### Results for crystals that contain copper: minimum direct gap and minimum optical phonon frequency

The following table holds the minimum direct gap and minimum optical phonon frequency of 9 crystals that contain copper. Each value was obtained from a HISS calculation in the unnamed plane-wave code.

| crystal | structure | minimum direct gap (eV) | min. optical phonon at Γ (cm⁻¹) |
|---|---|---|---|
| AlCuS2 | I-42d | 3.7 | 84 |
| SrCuSeF | P4/nmm | 3.0 | 67 |
| Ga2Cu2Se3S | C2 | 2.2 | 70 |
| LaCuO2 | P6_3/mmc | 4.5 | 33 |
| CaCuAs | P6_3/mmc | 1.6 | 83 |
| GaCuSe2 | I-42d | 2.0 | 68 |
| Cu3N | ReO3 type | 2.0 | 110 |
| Al2Cu2SeS3 | C2 | 3.5 | 78 |
| AlCu2BS4 | I-4 | 3.5 | 91 |

The minimum optical phonon frequency and the minimum direct gap show no clear relation in this table. Among these crystals, LaCuO2 reaches the largest minimum direct gap. The crystal with the smallest minimum direct gap is CaCuAs. AlCuS2 and CaCuAs have nearly the same minimum optical phonon frequency, 84 cm⁻¹ and 83 cm⁻¹. Their minimum direct gaps differ clearly, at 3.7 eV and 1.6 eV.